The table lists the Poisson's ratio, minimum optical phonon frequency and Young's modulus of 9 crystals of space group Pmma, calculated at the PET-OMAD-S level with UPET.

```
crystal  Poisson's ratio  min. optical phonon at Γ (cm⁻¹)  Young's modulus (GPa)
TaMoN2            0.2818                           142.13                  428.2
IrW               0.2874                            84.39                  425.3
IrMo              0.2778                           112.72                  408.3
ZrTaN2            0.2597                           112.11                  394.6
PtRe              0.3084                            82.70                  369.3
VPt               0.2914                            96.32                  310.0
TaPt              0.3115                            72.04                  286.1
NbPt              0.3072                            92.51                  260.7
SiGe              0.2535                            92.61                  113.0
```

Among the crystals considered, TaPt has the highest Poisson's ratio (0.3115), while SiGe has the lowest (0.2535). Crystals with a higher Poisson's ratio tend to have a lower minimum optical phonon frequency.

One departure from the trend concerns TaMoN2 and SiGe: the Poisson's ratio of TaMoN2 is higher (0.2818 versus 0.2535), yet its minimum optical phonon frequency (142.13 cm⁻¹) is higher than that of SiGe (92.61 cm⁻¹). For VPt 0.2914, NbPt 0.3072, TaPt 0.3115, the Poisson's ratio increases consistently as the varied element moves down its group. Averaged over the 4 crystals that contain platinum, the Poisson's ratio is 0.3046. The other crystals average 0.2720.